Using VASP, we computed the ionisation energy, minimum direct gap and electron affinity of 9 films that contain scandium at the r2SCAN level. The results are listed in the table. The structures entering the calculations were taken from an earlier relaxation with PBEsol.

```json
[
  {"crystal": "Sc2GaN3(010)", "crystal structure": "Immm", "film": "4.5 Å", "ionisation energy (eV)": 4.057, "minimum direct gap (eV)": 1.887, "electron affinity (eV)": 2.3},
  {"crystal": "ScInSO(11-20)", "crystal structure": "–", "film": "7 Å, O at the surface", "ionisation energy (eV)": 4.643, "minimum direct gap (eV)": 1.765, "electron affinity (eV)": 3.1},
  {"crystal": "Y2Sc3N5(010)", "crystal structure": "Immm", "film": "7.0 Å", "ionisation energy (eV)": 3.422, "minimum direct gap (eV)": 0.566, "electron affinity (eV)": 2.9},
  {"crystal": "Sc2BiBrO4(101)", "crystal structure": "P4/mmm", "film": "7.2 Å", "ionisation energy (eV)": 5.581, "minimum direct gap (eV)": 3.401, "electron affinity (eV)": 2.3},
  {"crystal": "ScN(001)", "crystal structure": "rock salt", "film": "4.5 Å", "ionisation energy (eV)": 3.434, "minimum direct gap (eV)": 0.852, "electron affinity (eV)": 2.6},
  {"crystal": "ScInN2(110)", "crystal structure": "P4/mmm", "film": "11.4 Å", "ionisation energy (eV)": 3.859, "minimum direct gap (eV)": 1.006, "electron affinity (eV)": 3.4},
  {"crystal": "ScGaN2(11-20)", "crystal structure": "P3m1", "film": "10.1 Å", "ionisation energy (eV)": 4.501, "minimum direct gap (eV)": 2.330, "electron affinity (eV)": 2.2},
  {"crystal": "Sc2TeSeO(11-20)", "crystal structure": "R3m", "film": "3.7 Å", "ionisation energy (eV)": 5.835, "minimum direct gap (eV)": 1.761, "electron affinity (eV)": 4.1},
  {"crystal": "YScIn2N4(11-20)", "crystal structure": "–", "film": "7 Å, Y at the surface", "ionisation energy (eV)": 4.249, "minimum direct gap (eV)": 1.534, "electron affinity (eV)": 2.8}
]
```

- With a minimum direct gap of 3.401 eV, Sc2BiBrO4(101) stands at the upper end of the range, while Y2Sc3N5(010), at 0.566 eV, marks the lower end.
- In general, the minimum direct gap increases with the ionisation energy, so that a higher ionisation energy mostly goes along with a larger minimum direct gap.
- This trend is not without exceptions. Sc2TeSeO(11-20) has a higher ionisation energy than ScGaN2(11-20) (5.835 eV against 4.501 eV), yet its minimum direct gap is smaller (1.761 eV against 2.330 eV).
- The 3 crystals that contain oxygen have a mean minimum direct gap of 2.309 eV, compared with 1.363 eV for the remaining crystals.